Computed minimum optical phonon frequency and shear modulus for crystals that contain tin

SevenNet-l3i5 calculations performed in SevenNet provide the minimum optical phonon frequency and shear modulus of the 9 crystals that contain tin collected here. The mean atomic mass is not a result of the calculations but follows directly from the chemical formula.

<table>
<tr><th>crystal</th><th>structure</th><th>min. optical phonon at Γ (cm⁻¹)</th><th>shear modulus (GPa)</th><th>mean atomic mass (u)</th></tr>
<tr><td>ZnAl4SnO8</td><td>C2/m</td><td>-143.06</td><td>64.54</td><td>30.0</td></tr>
<tr><td>SiGeSn2O8</td><td>Cmm2</td><td>146.00</td><td>112.75</td><td>38.8</td></tr>
<tr><td>NiCuSn2</td><td>Pmma</td><td>22.58</td><td>18.92</td><td>89.9</td></tr>
<tr><td>Cu3AuSn4</td><td>P2/m</td><td>28.76</td><td>18.37</td><td>107.8</td></tr>
<tr><td>FeCoSn2</td><td>P6/mmm</td><td>44.92</td><td>38.95</td><td>88.0</td></tr>
<tr><td>HfSiSn2O8</td><td>P2/m</td><td>87.73</td><td>100.47</td><td>47.7</td></tr>
<tr><td>Sr2TaSnO6</td><td>C2/m</td><td>63.88</td><td>51.09</td><td>57.1</td></tr>
<tr><td>SnSiO4</td><td>F-43m</td><td>-116.14</td><td>21.03</td><td>35.1</td></tr>
<tr><td>Si2Sn3C</td><td>I-4m2</td><td>74.29</td><td>25.02</td><td>70.7</td></tr>
</table>

No crystal in the table exceeds the shear modulus of SiGeSn2O8 (112.75 GPa), and none falls below that of Cu3AuSn4 (18.37 GPa). Mean atomic mass and shear modulus are negatively correlated in this set: crystals whose mean atomic mass is higher mostly have a lower shear modulus. The trend does not hold for Sr2TaSnO6 and SnSiO4. Although the mean atomic mass of Sr2TaSnO6, 57.1 u, is higher than that of SnSiO4, 35.1 u, the shear modulus of Sr2TaSnO6 (51.09 GPa) is higher than that of SnSiO4 (21.03 GPa). Averaged over the 5 crystals that contain oxygen, the shear modulus is 69.98 GPa. For the remaining crystals the mean is 25.32 GPa. By the convention used in the table, an imaginary phonon frequency appears as a negative number. A structure with such a frequency is not stable in the form considered.